Calculated Young's modulus, elastic constant C12, elastic constant C11 and lattice parameter a for crystals with the zinc-blende structure

Here we have 15 crystals with the zinc-blende structure, and for each one the Young's modulus, elastic constant C12, elastic constant C11 and lattice parameter a were calculated with SevenNet-l3i5, using SevenNet.

| crystal | Young's modulus (GPa) | C12 (GPa) | C11 (GPa) | a (Å) |
|---|---|---|---|---|
| GePb | 10 | 30 | 39.2 | 6.4477 |
| CdTe | 31 | 31 | 44.7 | 6.6260 |
| InSb | 32 | 32 | 49.4 | 6.6450 |
| CdSe | 37 | 39 | 55.4 | 6.2100 |
| GaSb | 41 | 16 | 41.3 | 6.1670 |
| CdS | 42 | 47 | 65.2 | 5.9405 |
| AlSb | 44 | 38 | 61.8 | 6.2373 |
| ZnSe | 56 | 50 | 74.1 | 5.7400 |
| ZnS | 78 | 58 | 93.6 | 5.4503 |
| HfC | 114 | 138 | 192.1 | 5.0427 |
| TiC | 122 | 149 | 217.0 | 4.7318 |
| InN | 124 | 109 | 160.2 | 5.0591 |
| TaC | 144 | 188 | 293.4 | 4.8356 |
| GaN | 229 | 142 | 241.2 | 4.5484 |
| AlN | 285 | 165 | 285.6 | 4.4013 |

Looking across the table, a higher Young's modulus tends to come with a higher elastic constant C11. Compare GaSb with InSb. The Young's modulus is higher for GaSb (41 GPa against 32 GPa), but the elastic constant C11 of GaSb is lower (41.3 GPa against 49.4 GPa). If you split the table, the 3 crystals that contain nitrogen come to a mean Young's modulus of 213 GPa, and the rest to 63 GPa.